Here are 14 crystals that contain lithium with their shear modulus and minimum direct gap. None of these numbers were measured. They come from LDA calculations run in SIESTA.

```
crystal                    shear modulus (GPa)  minimum direct gap (eV)
NaLiCl2 (P4/mmm)                         21.21                    5.650
NaLiBr2 (P4/mmm)                         17.20                    4.540
Li3TaS4 (P-43m)                           6.30                    3.357
LiAgCl2 (R-3m)                           14.33                    3.108
LiTaO3 (cubic perovskite)               114.58                    3.043
Li2TaNbO6 (R-3)                         102.96                    2.953
BaLi2S2 (P-3m1)                          28.55                    2.869
NaLiSe (P4/nmm)                          20.52                    2.596
LiNbO3 (P4/mbm)                         104.39                    1.933
Li3Bi (Fm-3m)                            27.04                    1.245
Li2CuSb (F-43m)                          44.07                    1.223
LiAuS2 (Pnnm)                            14.57                    1.098
LiScS2 (P-6m2)                           16.43                    0.812
LiInS2 (P3m1)                            15.57                    0.611
```

Does the minimum direct gap follow the shear modulus here? Not in any clear way. Group the crystals by whether they contain sodium. The 3 that do have a mean minimum direct gap of 4.262 eV. The others have 2.023 eV. NaLiCl2 has the largest minimum direct gap in the table, at 5.650 eV. LiInS2 has the smallest, at 0.611 eV.